# Data set on point defects in crystals that contain titanium, with defect formation energy, maximum gap near the Fermi level and outward shift of the neighbours

The values below were calculated, not measured. They cover defect formation energy, maximum gap near the Fermi level and outward shift of the neighbours for 9 point defects in crystals that contain titanium and were obtained with PBEsol in Quantum ESPRESSO.

```
crystal    crystal structure                                      defect  defect formation energy (eV)  max. gap near the Fermi level (eV)  mean outward shift of neighbours (Å)
Li2TiO3                 Immm         Ti-on-Li antisite, cell of 30 atoms                          -0.6                                 2.3                                -0.070
ZrTiPb2O6               P4mm  Pb vacancy (site 2 of 2), cell of 29 atoms                           4.9                                 1.6                                 0.090
BaTiO3                    Pm                Ti vacancy, cell of 29 atoms                          14.7                                 2.4                                 0.187
HfTi2VO8                  Pm   O vacancy (site 6 of 8), cell of 23 atoms                           6.0                                 2.7                                -0.045
ZrTiMn2O6                 R3         Mn-on-Ti antisite, cell of 40 atoms                           4.1                                 0.6                                -0.022
SrTiO3      cubic perovskite                Sr vacancy, cell of 39 atoms                           8.8                                 2.0                                 0.081
BaSrTi2O6                R3m  Ti vacancy (site 2 of 2), cell of 29 atoms                          14.9                                 1.1                                 0.203
ZrHfTi2O8                 P2   O vacancy (site 2 of 4), cell of 23 atoms                           5.9                                 2.7                                -0.061
Ba2ZrTiO6              Fm-3m                Ba vacancy, cell of 29 atoms                           8.9                                 2.3                                 0.048
```

The highest defect formation energy was found for the Ti vacancy in BaSrTi2O6, at 14.9 eV. The lowest defect formation energy was that of the Ti-on-Li antisite in Li2TiO3, at -0.6 eV. In most pairs of crystals, the one with the higher defect formation energy also had the larger outward shift of the neighbours. The O vacancy in HfTi2VO8 and the Pb vacancy in ZrTiPb2O6 did not fit the tendency. The O vacancy in HfTi2VO8 had the higher defect formation energy, 6.0 eV against 4.9 eV, and still the smaller outward shift of the neighbours, -0.045 Å against 0.090 Å.

All defects were treated as neutral, with energies referred to atoms exchanged with the pure elements.